The table below holds calculated values of band gap and surface energy for 10 films that contain phosphorus. All of them come from PBE runs in Quantum ESPRESSO.

| crystal | crystal structure | film | band gap (eV) | surface energy (J/m²) |
|---|---|---|---|---|
| AlIn4As2P3(11-20) | R3m | 6.3 Å | 0.651 | 0.60 |
| SnP(11-20) | P-3m1 | 6.2 Å | 0.000 | 0.39 |
| AlInP2(11-20) | R3m | 16.2 Å | 1.254 | 0.67 |
| AlGaInP3(010) | Imm2 | 4.0 Å | 1.691 | 0.57 |
| B2PN(11-20) | R3m | 4.4 Å | 0.000 | 0.88 |
| Al3B2As3P2(11-20) | R3m | 5.6 Å | 0.000 | 0.71 |
| Hg2PBr(11-20) | R3m | 6.5 Å | 1.848 | 0.04 |
| MnP(100) | Pnma | 10.4 Å | 0.000 | 2.42 |
| TaNbP2(010) | Imm2 | 5.0 Å | 0.000 | 2.71 |
| AlGa2SbP2(100) | I-4m2 | 6.1 Å | 0.000 | 0.67 |

- In most pairs of crystals, the one with the larger band gap has the lower surface energy.
- AlInP2(11-20) breaks the pattern relative to SnP(11-20). Its band gap is larger (1.254 eV against 0.000 eV), and still its surface energy is higher (0.67 J/m² against 0.39 J/m²).
- The surface energy ranges from 0.04 J/m² for Hg2PBr(11-20) to 2.71 J/m² for TaNbP2(010).